The table lists the ionisation energy and electron affinity of 7 films that contain cadmium, calculated with PBE in the unnamed plane-wave code.

```
crystal             crystal structure                     film  ionisation energy (eV)  electron affinity (eV)
Cd3Cl2F4(111)                       –  10 Å, Cl at the surface                    8.17                   5.288
Zn3CdO4(11-20)                   P3m1                    8.4 Å                    5.84                   4.870
CdHgSeS(11-20)                   P3m1                    6.5 Å                    5.79                   4.340
MgCd2O3(11-20)                   P3m1                    5.2 Å                    5.43                   4.246
MgCdSe2(11-20)                    R3m                   10.8 Å                    5.93                   4.113
Mg2Cd2TeSe3(11-20)               P3m1                   11.0 Å                    5.76                   4.048
MgCd3HgTe5(100)                  Imm2                    4.7 Å                    5.37                   3.760
```

- Cd3Cl2F4(111) and MgCd3HgTe5(100) mark the two ends of the range in electron affinity, with 5.288 eV and 3.760 eV.
- Ionisation energy and electron affinity mostly change together, with higher ionisation energies going along with larger electron affinities.
- Compare MgCdSe2(11-20) and CdHgSeS(11-20). With 5.93 eV, the ionisation energy of MgCdSe2(11-20) is higher than the 5.79 eV of CdHgSeS(11-20), yet its electron affinity, 4.113 eV, is smaller than 4.340 eV.